Point defects in crystals that contain tin: distance to the site's neighbours, substitution energy and change in volume per atom

Calculations with MACE-MPA-0 in MACE gave the distance to the site's neighbours, substitution energy and change in volume per atom listed here. The table holds 16 point defects in crystals that contain tin.

| crystal | crystal structure | defect | mean distance to neighbours (Å) | substitution energy (eV) | change in volume (%) |
|---|---|---|---|---|---|
| Nb2SnC | P6_3/mmc | O-doped, cell of 32 atoms | 2.2654 | −0.845 | 0.1 |
| Si3SnO8 | Immm | Al-doped, cell of 48 atoms | 1.9197 | −0.677 | 0.5 |
| Cu2ZnSnSe4 | I-42m | Mn-doped, cell of 32 atoms | 2.5287 | −0.143 | 1.2 |
| Si3Sn | P-3m1 | Ge-doped, cell of 32 atoms | 2.4699 | −0.066 | 0.4 |
| GeSn | P3m1 | P-doped, cell of 24 atoms | 2.6296 | −0.001 | −0.7 |
| SnS2 | I4_1/amd | Rh-doped, cell of 24 atoms | 2.4012 | 0.032 | −1.3 |
| Si5Ge6Sn | Pm | Ga-doped, cell of 24 atoms | 2.4546 | 0.044 | 0.8 |
| Si2Ge3Sn5 | R3m | Al-doped, cell of 30 atoms | 2.6556 | 0.054 | −1.3 |
| ZnSnP2 | I-42d | Ni-doped, cell of 32 atoms | 2.2199 | 0.292 | −1.7 |
| ZnSnSb2 | I-42d | Ge-doped, cell of 32 atoms | 2.5740 | 0.370 | −1.4 |
| Au5Sn | R32 | Bi-doped, cell of 24 atoms | 3.0662 | 0.384 | 1.4 |
| La3Ag4Sn4 | Immm | Y-doped, cell of 33 atoms | 3.2840 | 0.440 | −0.9 |
| SnSe2 | I4_1/amd | Bi-doped, cell of 24 atoms | 2.9408 | 0.495 | 2.6 |
| AuSn | NiAs type | Ge-doped, cell of 32 atoms | 2.9156 | 0.755 | 0.5 |
| Si2SnC3 | Cm | P-doped, cell of 24 atoms | 1.8958 | 1.433 | 0.0 |
| Cu2ZnSnS4 | I-42m | Ru-doped, cell of 40 atoms | 2.2854 | 2.056 | −0.5 |

The change in volume per atom ranges from −1.7 % for Ni-doped ZnSnP2 to 2.6 % for Bi-doped SnSe2. Change in volume per atom does not tell us much about distance to the site's neighbours here. There is no clear pattern.